Computed values of lattice parameter c and lattice parameter b in crystals of space group Pna2_1

Below are lattice parameter c and lattice parameter b for 16 crystals of space group Pna2_1. Every value is a calculated result. The calculations used SevenNet-l3i5 and were run in SevenNet 0.13.0.

```
crystal   c (Å)   b (Å)
CsAlSiO4   5.45  9.4521
NaInS2     6.83  9.0029
MgGeAs2    6.75  8.4678
MgSiAs2    6.63  8.3908
InAgS2     6.83  8.3539
LiInS2     6.57  8.1777
MgGeP2     6.50  8.1400
MgSiP2     6.37  8.0485
SiO2       5.10  7.1385
ZnSnN2     5.54  6.8213
MgGeN2     5.23  6.6651
InCuO2     6.54  6.6104
MgSiN2     5.03  6.4945
LiGaO2     5.09  6.4581
LiAlO2     4.96  6.3446
ZnSiN2     5.07  6.3196
```

The lattice parameter b and the lattice parameter c mostly rise together. Where the lattice parameter b is larger, the lattice parameter c is usually larger too. Compare CsAlSiO4 with LiInS2. The lattice parameter b is 9.4521 Å for CsAlSiO4 and 8.1777 Å for LiInS2, so it is larger for CsAlSiO4. The lattice parameter c is 5.45 Å for CsAlSiO4 and 6.57 Å for LiInS2, which is smaller for CsAlSiO4. The series MgGeN2 5.23 Å, MgGeP2 6.50 Å, MgGeAs2 6.75 Å replaces one element by the next one down its group. Each step raises the lattice parameter c. The mean lattice parameter c is 6.69 Å for the 4 crystals that contain indium and 5.64 Å for all others.